For 11 crystals of space group P-6c2 that contain fluorine, the volume per atom, formation energy and lattice parameter c listed here were calculated with PBE+U, using VASP.

| crystal | volume per atom (Å³) | formation energy (eV/atom) | c (Å) |
|---|---|---|---|
| RbMnHg3F9 | 20.6 | -2.13 | 13.400 |
| KNiHg3F9 | 19.3 | -1.98 | 13.039 |
| RbMnZn3F9 | 19.3 | -2.72 | 11.539 |
| CsMnZn3F9 | 20.2 | -2.73 | 11.430 |
| RbZn3FeF9 | 19.0 | -2.63 | 11.281 |
| RbMg3NiF9 | 18.2 | -3.33 | 11.043 |
| CsMnBe3F9 | 15.3 | -3.41 | 10.072 |
| RbMnBe3F9 | 14.6 | -3.41 | 9.988 |
| KMnBe3F9 | 14.1 | -3.41 | 9.936 |
| CsBe3CoF9 | 14.6 | -3.27 | 9.842 |
| Be3TlNiF9 | 13.7 | -3.11 | 9.741 |

Where the lattice parameter c is larger, the volume per atom is usually larger too. For KNiHg3F9, the lattice parameter c of 13.039 Å exceeds the 11.430 Å of CsMnZn3F9, yet its volume per atom is smaller, 19.3 Å³ against 20.2 Å³, contrary to the trend. Among the 5 crystals that contain beryllium, the mean lattice parameter c is 9.916 Å, compared with 11.955 Å for the remaining ones. Between Be3TlNiF9 and RbMnHg3F9 lies the full spread in lattice parameter c, from 9.741 Å to 13.400 Å. In the series KMnBe3F9 9.936 Å, RbMnBe3F9 9.988 Å, CsMnBe3F9 10.072 Å, the lattice parameter c increases steadily from one member to the next. Calculations of this kind do not show whether all of these crystals can be made, and some of them exist only on paper.